### Calculated Poisson's ratio, Debye temperature, elastic constant C11 and shear modulus, crystals that contain aluminium

This table holds Poisson's ratio, Debye temperature, elastic constant C11 and shear modulus of 19 crystals that contain aluminium. None of it is measured. I calculated everything with PET-MAD-S 1.6 in UPET 0.3.1.

| crystal | Poisson's ratio | elastic Debye temperature (K) | C11 (GPa) | shear modulus (GPa) |
|---|---|---|---|---|
| Hf3Al2WC2 (P3m1) | 0.190 | 434.01 | 298 | 116 |
| TiNbAlC (P6_3mc) | 0.197 | 640.80 | 310 | 117 |
| BaAlSi (P-6m2) | 0.205 | 353.76 | 125 | 41 |
| Sc2Al2InN5 (R-3m) | 0.221 | 809.97 | 439 | 152 |
| YScAlN3 (P3m1) | 0.236 | 726.13 | 356 | 122 |
| AlAs (rock salt) | 0.256 | 415.07 | 173 | 50 |
| LiAlGeO4 (I-4) | 0.257 | 479.20 | 88 | 37 |
| Al2PtRu (P4/mmm) | 0.257 | 449.52 | 342 | 112 |
| AlGa4Bi5 (I-4) | 0.260 | 191.77 | 68 | 24 |
| Al5Sb3P2 (R3m) | 0.271 | 334.80 | 105 | 32 |
| Al5GaP2N4 (P3m1) | 0.283 | 659.99 | 233 | 75 |
| AlInO3 (P6_3/mmc) | 0.290 | 619.75 | 315 | 99 |
| AlIn2Sb2P (P3m1) | 0.303 | 233.32 | 81 | 23 |
| Al3Cu3Ag (R3m) | 0.308 | 370.05 | 168 | 46 |
| Al3S4 (Fd-3m) | 0.313 | 455.41 | 115 | 35 |
| AlCu2Ru (P-3m1) | 0.324 | 391.70 | 248 | 62 |
| Al3Pd4Sn (R3) | 0.325 | 342.15 | 215 | 55 |
| Zr2TiAl (P4/mmm) | 0.351 | 295.75 | 140 | 31 |
| Al3Ga3Cu2 (P-4m2) | 0.394 | 254.54 | 146 | 20 |

The shear modulus and the elastic constant C11 tend to rise together in this table. LiAlGeO4 and Al3Ga3Cu2 go against this. LiAlGeO4 has the higher shear modulus (37 GPa against 20 GPa), yet its elastic constant C11 is lower: 88 GPa against 146 GPa. Averaged over the 3 crystals that contain nitrogen, the elastic constant C11 is 343 GPa. For the others it is 184 GPa. The elastic constant C11 is highest for Sc2Al2InN5, with 439 GPa, and lowest for AlGa4Bi5, with 68 GPa.